The minimum direct gaps in the following table are calculated values. They were obtained with WC in FLEUR MaX-R8.1 for 16 crystals that contain yttrium. For the structure relaxation, r2SCAN was used, which is not the method behind the values shown here. The mean atomic mass follows from the formula of each crystal, so it is not a calculated result.

\begin{tabular}{lrrr}
\hline
crystal & structure & mean atomic mass (u) & minimum direct gap (eV) \\
\hline
YAlO3 & Imma & 32.8 & 4.307 \\
LaYAl2O6 & P4/mmm & 37.8 & 3.480 \\
Y3NbO7 & Cmmm & 42.9 & 2.815 \\
YAgO2 & P6\_3/mmc & 57.2 & 2.719 \\
KYSn2O6 & Amm2 & 46.1 & 2.247 \\
LaYO3 & P-6m2 & 55.2 & 2.172 \\
YScIn2N4 & P2/m & 52.4 & 1.986 \\
YGaN2 & R-3m & 46.7 & 1.806 \\
KYSn2O6 & Fm-3m & 46.1 & 1.592 \\
YSc2InN4 & R-3m & 43.7 & 1.509 \\
YScInN3 & Imm2 & 48.5 & 1.491 \\
YTlTe2 & I4/mcm & 137.1 & 1.088 \\
YVNi2Sn2 & R3m & 82.4 & 0.733 \\
YSc3Al2N6 & Pmm2 & 30.1 & 0.430 \\
YScAlN3 & Amm2 & 33.8 & 0.364 \\
Y2Ga3N5 & Immm & 45.7 & 0.247 \\
\hline
\end{tabular}

With 4.307 eV, the minimum direct gap of YAlO3 is the largest in this table. The minimum direct gap of Y2Ga3N5, 0.247 eV, is the smallest. If you sort the crystals by mean atomic mass, the minimum direct gap column shows no clear pattern. KYSn2O6 (Amm2) (mean atomic mass 46.1 u, minimum direct gap 2.247 eV) and Y2Ga3N5 (mean atomic mass 45.7 u, minimum direct gap 0.247 eV) show that two crystals with nearly equal mean atomic mass can differ clearly in minimum direct gap. Averaged over the 7 crystals that contain oxygen, the minimum direct gap comes to 2.762 eV. The other crystals average 1.073 eV.